Worked example: density of states near the Fermi level and maximum atomic spin moment of crystals that contain tellurium

The table below lists the calculated density of states near the Fermi level and maximum atomic spin moment of 10 crystals that contain tellurium, obtained with r2SCAN in VASP. These values were computed on structures relaxed beforehand with PBEsol.

<table>
<tr><th>crystal</th><th>DOS within 0.2 eV of the Fermi level (states/eV per atom)</th><th>max. spin moment of an atom (μB)</th></tr>
<tr><td>BaCrTeS (Pmm2)</td><td>0.252</td><td>3.8</td></tr>
<tr><td>Cr2SbTe (P-6m2)</td><td>0.328</td><td>3.5</td></tr>
<tr><td>MnCoTeSe (P3m1)</td><td>0.431</td><td>4.1</td></tr>
<tr><td>MnPdTe2Se2 (P2/m)</td><td>0.479</td><td>3.3</td></tr>
<tr><td>TiMoTe4 (P4/mmm)</td><td>0.489</td><td>1.9</td></tr>
<tr><td>VBiTe4 (C2/m)</td><td>0.734</td><td>1.8</td></tr>
<tr><td>Fe2TeSe (P-6m2)</td><td>0.812</td><td>2.4</td></tr>
<tr><td>Fe2TeSe (Pmmn)</td><td>0.882</td><td>2.4</td></tr>
<tr><td>Fe2SbTe (P-6m2)</td><td>0.889</td><td>1.9</td></tr>
<tr><td>CeTe (rock salt)</td><td>3.775</td><td>0.9</td></tr>
</table>

As a rule, though not without exceptions, a larger maximum atomic spin moment goes with a lower density of states near the Fermi level in this table. Fe2TeSe (P-6m2) runs against this trend. Its maximum atomic spin moment is larger than that of TiMoTe4 (2.4 μB against 1.9 μB), yet its density of states near the Fermi level is higher (0.812 states/eV per atom against 0.489 states/eV per atom). The maximum atomic spin moment ranges from 0.9 μB for CeTe up to 4.1 μB for MnCoTeSe. These calculations say nothing about whether each crystal can be made, and some are known only on paper.